## Table of density and minimum direct gap for crystals that contain sulfur

We consider 13 crystals that contain sulfur. For each of them, density and minimum direct gap were calculated with PBEsol, using VASP.

| crystal | density (g/cm³) | minimum direct gap (eV) |
|---|---|---|
| Pb2TeS (Pm) | 7.7 | 0.5 |
| Au2GeS3 (Fdd2) | 7.3 | 0.8 |
| Zn4Pb4SeS7 (Cm) | 6.1 | 1.8 |
| Sr2PtSO6 (C2/m) | 5.9 | 2.1 |
| Cd5Te4S (R3m) | 5.7 | 0.3 |
| SrPbS2 (R-3m) | 5.7 | 1.6 |
| SnBiPS6 (R3) | 4.7 | 0.8 |
| MgGa2Se2S2 (C2) | 3.9 | 2.2 |
| Si2Se3S (C2) | 3.7 | 2.4 |
| BaPS3 (P2_1/c) | 3.5 | 3.1 |
| VGaS4 (Cmcm) | 3.4 | 0.6 |
| K4HgCS (R3m) | 3.2 | 0.4 |
| Rb2LiVS4 (Fddd) | 2.7 | 1.5 |

We look for a trend between the density and the minimum direct gap. This table shows none. For Pb2TeS the density is 7.7 g/cm³, the highest value in the table. For Rb2LiVS4 it is 2.7 g/cm³, the lowest value. The mean density depends on the group. It is 6.5 g/cm³ for the 3 crystals that contain lead. It is 4.4 g/cm³ for those that do not.